# Crystals of space group C2/m: minimum direct gaps

I calculated the minimum direct gaps of 9 crystals of space group C2/m with r2SCAN. The program used was VASP. The results are collected in the table. The structures used here come from an earlier relaxation with r2SCAN+D3(BJ). The mean atomic mass depends only on the chemical formula. It is therefore not a calculated property.

| crystal | minimum direct gap (eV) | mean atomic mass (u) |
|---|---|---|
| O | 1.3 | 16 |
| AlSe | 2.5 | 53 |
| Mo2SeS3 | 1.6 | 61 |
| GaSe | 1.8 | 74 |
| ZrHf2Se2S4 | 1.2 | 82 |
| InSe | 1.6 | 97 |
| ZrHf4Se10 | 1.1 | 106 |
| BiSbSe3 | 0.7 | 114 |
| BiI | 1.0 | 168 |

Most crystals with a larger minimum direct gap show a lower mean atomic mass. This does not have to hold for every pair. The trend does not hold for GaSe and O. GaSe has a minimum direct gap of 1.8 eV, while O has 1.3 eV. However, GaSe has a mean atomic mass of 74 u, which is higher than the 16 u of O. The crystals AlSe 2.5 eV, GaSe 1.8 eV, InSe 1.6 eV differ in only one element. This element moves down the group, and the minimum direct gap decreases each time. Of all crystals in the table, AlSe has the largest minimum direct gap, at 2.5 eV. BiSbSe3 has the smallest minimum direct gap, at 0.7 eV.